## Minimum direct gap, volume per atom and minimum optical phonon frequency for crystals of three elements: calculated values

Listed below are 12 crystals of three elements with their minimum direct gap, volume per atom and minimum optical phonon frequency. All values were calculated with PBEsol in VASP.

| crystal | structure | minimum direct gap (eV) | volume per atom (Å³) | min. optical phonon at Γ (cm⁻¹) |
|---|---|---|---|---|
| MgCd2O3 | P3m1 | 0.219 | 14.84 | 38.1 |
| ZnPbSe2 | P-4m2 | 1.111 | 29.55 | 36.4 |
| HfSn3O8 | C222 | 2.485 | 13.83 | 99.4 |
| ZrSi4C5 | I-4 | 1.927 | 11.36 | 226.4 |
| Cd4Se3S | P-43m | 0.595 | 27.34 | 39.9 |
| Zn2PI | R3m | 0.785 | 25.11 | 44.9 |
| Hf2SnO6 | P-3m1 | 3.063 | 10.70 | 88.0 |
| IrSbS | P2_13 | 1.516 | 18.23 | 105.6 |
| TiNiSn | half-Heusler | 1.188 | 16.84 | 225.9 |
| ScGa2N3 | P3m1 | 2.085 | 12.32 | 97.7 |
| Cs2HgS | Heusler | 1.868 | 35.45 | 46.5 |
| Si3SnO8 | Immm | 3.522 | 8.96 | 120.3 |

The largest volume per atom in the table is found for Cs2HgS (35.45 Å³), and the smallest for Si3SnO8 (8.96 Å³). The volume per atom and the minimum direct gap broadly run in opposite directions: the crystals with a larger volume per atom mostly have a smaller minimum direct gap. This does not hold for Cs2HgS and MgCd2O3. The volume per atom of Cs2HgS is larger (35.45 Å³ against 14.84 Å³), but its minimum direct gap is larger, at 1.868 eV against 0.219 eV. A mean volume per atom of 27.01 Å³ is found for the 3 crystals that contain sulfur, compared with 15.95 Å³ for the rest.